**Mean nearest-neighbour distance, elastic constant C44 and density for a set of crystals of the CsCl type**

Below are mean nearest-neighbour distance, elastic constant C44 and density for 6 crystals of the CsCl type, as obtained from calculations with optB86b-vdW in VASP 6.6.1.

| crystal | mean nearest-neighbour distance (Å) | C44 (GPa) | density (g/cm³) |
|---|---|---|---|
| CaPd | 3.02 | 30 | 5.72 |
| AlCo | 2.46 | 145 | 6.26 |
| MnCo | 2.45 | 134 | 8.38 |
| FePd | 2.62 | 75 | 9.78 |
| CuPd | 2.59 | 96 | 10.58 |
| ThBi | 3.39 | 36 | 12.21 |

Mean nearest-neighbour distance and elastic constant C44 tend to move in opposite directions here. Crystals with a larger mean nearest-neighbour distance mostly show a lower elastic constant C44. Compared with MnCo, AlCo has a larger mean nearest-neighbour distance (2.46 Å against 2.45 Å) but a higher elastic constant C44 (145 GPa against 134 GPa), contrary to the tendency. Of all entries, AlCo shows the highest elastic constant C44 (145 GPa) and CaPd the lowest (30 GPa).